The following table gives the change in volume per atom, density of states near the Fermi level and distance to the site's neighbours of 13 point defects in crystals that contain platinum. Every value in it was calculated with PBEsol in the unnamed plane-wave code.

| crystal | crystal structure | defect | change in volume (%) | DOS within 0.4 eV of the Fermi level (states/eV per atom) | mean distance to neighbours (Å) |
|---|---|---|---|---|---|
| Al2Cu3Pt5 | C2/m | 20% Zn | -0.85 | 0.5 | 2.68 |
| AlCu3Pt4 | I4/mmm | Co-doped, cell of 32 atoms | -0.82 | 0.5 | 2.63 |
| Co2NiPt | Pmmm | 12.5% Zn | -0.63 | 1.2 | 2.57 |
| NbPt2Si3 | Pmc2_1 | Ti-doped, cell of 24 atoms | -0.34 | 0.3 | 2.69 |
| HgPt5P | P4/mmm | Ir-doped, cell of 28 atoms | -0.18 | 0.6 | 2.85 |
| Al2NiPt | I4/mmm | Pd-doped, cell of 32 atoms | -0.16 | 0.4 | 2.76 |
| AlPt3 | I4/mcm | Si-doped, cell of 32 atoms | -0.06 | 0.5 | 2.73 |
| PtSi | Pnma | 6.25% Pd, −2% biaxial strain in the (001) plane | 0.04 | 0.2 | 2.64 |
| Al6Ni3PtRu2 | P4/mmm | 4.17% Ge | 0.28 | 0.4 | 2.74 |
| PdPt3Si4 | Pm | Ge-doped, cell of 32 atoms | 0.60 | 0.2 | 2.64 |
| AgPt3 | Cu3Au type | Sn-doped, cell of 32 atoms | 0.62 | 0.8 | 2.80 |
| PtSn3P2 | P1 | 12.5% Ge | 0.78 | 0.2 | 2.58 |
| AlCuPt2 | P4/mmm | Ag-doped, cell of 32 atoms | 1.28 | 0.2 | 2.74 |

Here change in volume per atom and distance to the site's neighbours do not follow each other in any obvious way. I find the largest distance to the site's neighbours for Ir-doped HgPt5P, at 2.85 Å, and the smallest for Co2NiPt with 12.5% Zn, at 2.57 Å.